This file holds mean nearest-neighbour distance, formation energy and band gap for 15 crystals that contain arsenic. The values come from r2SCAN+D3(BJ)-ATM calculations run in the unnamed code. The mean atomic mass is not a calculated result. It follows from the formula.

\begin{tabular}{lrrrrr}
\hline
crystal & structure & mean nearest-neighbour distance (Å) & formation energy (eV/atom) & mean atomic mass (u) & band gap (eV) \\
\hline
Hg2GeSnAs4 & I-4 & 2.52 & -0.017 & 111.53 & 0.00 \\
CdGeAs2 & I-42d & 2.49 & -0.139 & 83.72 & 0.17 \\
Al3InBAs5 & R3m & 2.36 & -0.284 & 58.12 & 0.00 \\
AlInSbAs & P3m1 & 2.55 & -0.320 & 84.62 & 0.40 \\
In5SbAs4 & Imm2 & 2.65 & -0.333 & 99.55 & 0.00 \\
In2AsP & Pmn2\_1 & 2.57 & -0.366 & 83.88 & 0.56 \\
AlGa2InAs4 & Amm2 & 2.47 & -0.446 & 72.62 & 0.89 \\
Al4GaSbAs4 & R3m & 2.46 & -0.498 & 59.91 & 0.76 \\
AlGa2As3 & Imm2 & 2.44 & -0.498 & 65.20 & 1.55 \\
Al6As5P & P31m & 2.42 & -0.623 & 47.29 & 2.14 \\
Ca3Ag3AsP2 & P-62c & 2.76 & -0.903 & 64.52 & 0.00 \\
Ca3Ag3AsP2 & P-62m & 2.76 & -0.904 & 64.52 & 0.00 \\
Ca3Ag3AsP2 & P3 & 2.76 & -0.906 & 64.52 & 0.00 \\
Nb2AsP & Imm2 & 2.55 & -0.975 & 72.93 & 0.00 \\
NbAsO4 & P-1 & 1.81 & -2.203 & 38.64 & 2.61 \\
\hline
\end{tabular}

The table shows a trend. Where the band gap is larger, the mean nearest-neighbour distance is mostly smaller. In2AsP is an exception. Its band gap is larger than that of Al3InBAs5 (0.56 eV against 0.00 eV). Yet its mean nearest-neighbour distance is larger: 2.57 Å against 2.36 Å.